### Computed values for point defects in crystals that contain germanium: defect formation energy and density of states near the Fermi level

For 16 point defects in crystals that contain germanium I ran PBEsol calculations in GPAW. The table shows the resulting defect formation energy and density of states near the Fermi level.

| crystal | crystal structure | defect | defect formation energy (eV) | DOS within 0.4 eV of the Fermi level (states/eV per atom) |
|---|---|---|---|---|
| Si2GeSn | P-6m2 | Sn vacancy, cell of 31 atoms | 1.51 | 0.231 |
| SiGe | Iba2 | Ge interstitial, cell of 33 atoms | 2.27 | 0.256 |
| SiGe2C | P3m1 | Ge-on-Si antisite (next to 4 C), cell of 32 atoms | 0.59 | 0.193 |
| Si5Ge5Sn4 | Cm | Sn-on-Ge antisite (site 3 of 5), cell of 28 atoms | 0.08 | 0.051 |
| Si5Ge6C | P3m1 | Si vacancy (site 5 of 5), cell of 35 atoms | 2.70 | 0.208 |
| Ge3C | R3m | C-on-Ge antisite (next to 3 C), cell of 28 atoms | 2.06 | 0.266 |
| Ge5Sn3 | R3m | Ge vacancy (site 4 of 5), cell of 31 atoms | 1.73 | 0.234 |
| Ge7C | P3m1 | C vacancy, cell of 31 atoms | -2.19 | 0.199 |
| TaGe2 | P6_222 | Ta-on-Ge antisite, cell of 27 atoms | 2.49 | 0.354 |
| Si2Ge3Sn | P3m1 | Sn-on-Si antisite (site 2 of 2), cell of 24 atoms | 0.08 | 0.092 |
| Ti4AlGeC2 | P-6m2 | Ge vacancy, cell of 31 atoms | 2.55 | 0.480 |
| Si4Ge3C | P-42m | Ge-on-Si antisite, −3% biaxial strain in the (001) plane, cell of 32 atoms | 0.26 | 0.135 |
| HfAgGe | I4/mmm | Hf interstitial, cell of 31 atoms | 3.66 | 0.360 |
| Si2GeC | P3m1 | Ge-on-Si antisite (site 1 of 6), cell of 36 atoms | 0.23 | 0.225 |
| SnGeSiC | R3m | Sn-on-Si antisite, cell of 28 atoms | 1.28 | 0.079 |
| GeSnAsP | Cm | Sn-on-P antisite, cell of 36 atoms | 0.40 | 0.303 |

Crystals with a higher defect formation energy mostly have a higher density of states near the Fermi level as well, though not in every case. It doesn't hold for every pair. For the Si vacancy in Si5Ge6C I get a defect formation energy of 2.70 eV and a density of states near the Fermi level of 0.208 states/eV per atom, for the Sn-on-P antisite in GeSnAsP a defect formation energy of 0.40 eV and a density of states near the Fermi level of 0.303 states/eV per atom, so the Si vacancy in Si5Ge6C has the higher defect formation energy but its density of states near the Fermi level is lower. I also see this with the Sn-on-Si antisite in SnGeSiC compared to the C vacancy in Ge7C. The defect formation energy of the Sn-on-Si antisite in SnGeSiC is higher, 1.28 eV against -2.19 eV, while its density of states near the Fermi level is lower, 0.079 states/eV per atom against 0.199 states/eV per atom.